**The density and density of states near the Fermi level of crystals that contain rhodium**

Below are the density and density of states near the Fermi level of 9 crystals that contain rhodium. None of these numbers comes from experiment. They were all calculated in VASP 6.6.1 at the optB86b-vdW level.

| crystal | structure | density (g/cm³) | DOS within 0.2 eV of the Fermi level (states/eV per atom) |
|---|---|---|---|
| TiRh7 | Fm-3m | 11.5 | 0.891 |
| LiAl2Rh | Heusler | 5.0 | 0.373 |
| AlRh | P3m1 | 7.4 | 0.711 |
| RhRu | R-3m | 12.4 | 1.033 |
| AlRh7 | Fm-3m | 11.3 | 0.996 |
| RhRu3 | Cu3Au type | 12.4 | 0.981 |
| Al5RhMo2 | P4/mmm | 6.0 | 0.754 |
| Rh2Sb | antifluorite | 10.0 | 0.426 |
| Al2RhOs | Heusler | 10.7 | 0.309 |

Now group the crystals. Take the 5 that contain aluminium. Their density averages 8.1 g/cm³. For the rest, the average is 11.6 g/cm³. The density and the density of states near the Fermi level tend to rise together in this table. A crystal with a higher density will most often have a higher density of states near the Fermi level. A few may break the pattern. The trend does not hold for every pair. Compare Al2RhOs with Al5RhMo2. The density of Al2RhOs is 10.7 g/cm³, that of Al5RhMo2 is 6.0 g/cm³. But the density of states near the Fermi level of Al2RhOs is lower, at 0.309 states/eV per atom against 0.754 states/eV per atom.